## Density of states near the Fermi level, change in volume per atom and maximum atomic spin moment of point defects in crystals that contain iron

Calculated density of states near the Fermi level, change in volume per atom and maximum atomic spin moment for 15 point defects in crystals that contain iron follow. Method: PBE, program: GPAW.

```
crystal    crystal structure                      defect  DOS within 0.4 eV of the Fermi level (states/eV per atom)  change in volume (%)  max. spin moment of an atom (μB)
MgFeB4                P6/mmm  Li-doped, cell of 24 atoms                                                        0.5                 −0.86                              2.11
Li2FeTe2               P-4m2                       25% W                                                        0.5                  0.18                              3.01
Fe3Co                 P4/mmm                      25% Pd                                                        0.7                  3.22                              2.71
FeCoMo4B4               P4/m                      25% Ga                                                        0.7                 10.52                              1.91
Fe2B                  I4/mcm                       25% C                                                        0.8                  0.15                              2.08
FeNi                  P4/mmm                      25% Cu                                                        0.8                  1.31                              2.63
ScFe2            cubic Laves  Zr-doped, cell of 24 atoms                                                        0.8                  0.39                              1.80
Fe3Ni3Pt2              P-4m2                    16.7% Ga                                                        0.9                  1.08                              2.91
LuFe2            cubic Laves                      25% Sc                                                        0.9                 −1.94                              1.82
Fe                       bcc                    3.12% Hf                                                        0.9                  2.52                              2.33
Fe2Ni3Pt3               P4mm                    8.33% Cu                                                        0.9                  0.30                              3.07
Fe2Pd3Pt3               P4mm                      25% Cu                                                        1.0                 −0.36                              3.23
FePd                    R-3m                      25% Mn                                                        1.0                  1.77                              3.52
Fe2CoNi               P4/mmm                      25% Cu                                                        1.1                  0.41                              2.75
Fe6PdPt               P4/mmm                    16.7% Ru                                                        1.2                  0.44                              2.76
```

FeCoMo4B4 with 25% Ga has the largest change in volume per atom, 10.52 %. LuFe2 with 25% Sc has the smallest, −1.94 %. In this set, change in volume per atom does not follow maximum atomic spin moment in any clear way. Averaged over the 3 crystals that contain cobalt, change in volume per atom is 4.72 %. Over the remaining crystals it is 0.42 %.